For 9 films with (001) faces, the table reports the surface energy and mean nearest-neighbour distance, computed at the r2SCAN level in VASP.

<table>
<tr><th>crystal</th><th>crystal structure</th><th>film</th><th>surface energy (J/m²)</th><th>mean nearest-neighbour distance (Å)</th></tr>
<tr><td>Pb3Se2S(001)</td><td>Immm</td><td>6.4 Å</td><td>0.58</td><td>2.965</td></tr>
<tr><td>Mo(001)</td><td>bcc</td><td>11.0 Å</td><td>3.52</td><td>2.670</td></tr>
<tr><td>RhAsTe(001)</td><td>P2_13</td><td>9.2 Å</td><td>0.92</td><td>2.476</td></tr>
<tr><td>Cd2P3I(001)</td><td>C2/c</td><td>11.1 Å</td><td>0.75</td><td>2.475</td></tr>
<tr><td>PbF2(001)</td><td>P4_12_12</td><td>6.0 Å</td><td>0.39</td><td>2.331</td></tr>
<tr><td>ZnS(001)</td><td>P4_2/mnm</td><td>15.2 Å</td><td>0.58</td><td>2.277</td></tr>
<tr><td>Co2SiGe(001)</td><td>P2_1</td><td>4.5 Å</td><td>1.96</td><td>2.274</td></tr>
<tr><td>TiO2(001)</td><td>P2_1/c</td><td>5.0 Å</td><td>0.85</td><td>1.818</td></tr>
<tr><td>SiO2(001)</td><td>rutile</td><td>6.7 Å</td><td>3.08</td><td>1.699</td></tr>
</table>

Values of the surface energy lie between 0.39 J/m², for PbF2(001), and 3.52 J/m², for Mo(001). No systematic connection between the surface energy and the mean nearest-neighbour distance is apparent in these data.